# Calculated birefringence, band gap and refractive index for crystals that contain carbon

The table lists the birefringence, band gap and refractive index of 10 crystals that contain carbon, calculated with r2SCAN in the unnamed code.

```
crystal,"birefringence, extraordinary less ordinary index",band gap (eV),long-wavelength refractive index
MgCO3 (R-3c),-0.18,5.8,1.632
CaCO3 (R-3c),-0.17,5.8,1.620
KSrCO3F (P-6m2),-0.11,4.7,1.500
SiC2N4 (Pn-3m),0.00,4.8,1.573
GeC (zinc blende),0.00,1.9,2.747
Si3SnC4 (P-43m),0.00,2.0,2.709
Si4SnC5 (I-4),0.01,2.0,2.681
SiC (wurtzite),0.07,2.7,2.566
SiSnC2 (P3m1),0.14,2.0,2.785
CdCN2 (R-3m),0.65,2.8,2.035
```

Crystals with a larger band gap mostly have a lower refractive index. MgCO3 breaks the pattern relative to KSrCO3F. Its band gap is larger (5.8 eV against 4.7 eV), and still its refractive index is higher (1.632 against 1.500). The 3 crystals that contain oxygen have a mean refractive index of 1.584, the others one of 2.442. KSrCO3F shows the lowest refractive index, 1.500, and SiSnC2 the highest, 2.785.